The table below lists the calculated ionisation energy, surface energy, electron affinity and band gap of 7 films that contain antimony, obtained with PBEsol in Quantum ESPRESSO 7.5.

| crystal | crystal structure | film | ionisation energy (eV) | surface energy (J/m²) | electron affinity (eV) | band gap (eV) |
|---|---|---|---|---|---|---|
| AlIn2SbAs2(11-20) | P3m1 | 6.5 Å | 5.0 | 0.5 | 4.6 | 0.38 |
| Al3Ga2Sb4As(11-20) | R3m | 8.6 Å | 4.8 | 0.6 | 4.2 | 0.67 |
| AlGaInSb3(11-20) | P3m1 | 8.9 Å | 4.7 | 0.5 | 4.0 | 0.69 |
| Ca2SbBr(11-20) | P-6m2 | 5.3 Å | 4.3 | 0.3 | 2.8 | 1.48 |
| Bi3SbTe5Se(010) | Cm | 4.3 Å | 4.8 | 0.3 | 3.6 | 1.18 |
| AlIn4Sb5(100) | Imm2 | 9.1 Å | 4.7 | 0.5 | 3.9 | 0.73 |
| Al2SbP(11-20) | P3m1 | 4.1 Å | 5.5 | 0.5 | 3.9 | 1.65 |

Electron affinity and band gap tend to move in opposite directions here, a larger electron affinity mostly coming with a smaller band gap. Al2SbP(11-20) runs against this trend. Its electron affinity is larger than that of Bi3SbTe5Se(010) (3.9 eV against 3.6 eV), yet its band gap is larger (1.65 eV against 1.18 eV). Averaged over the 3 crystals that contain indium, the band gap comes to 0.60 eV, compared with 1.24 eV for the rest.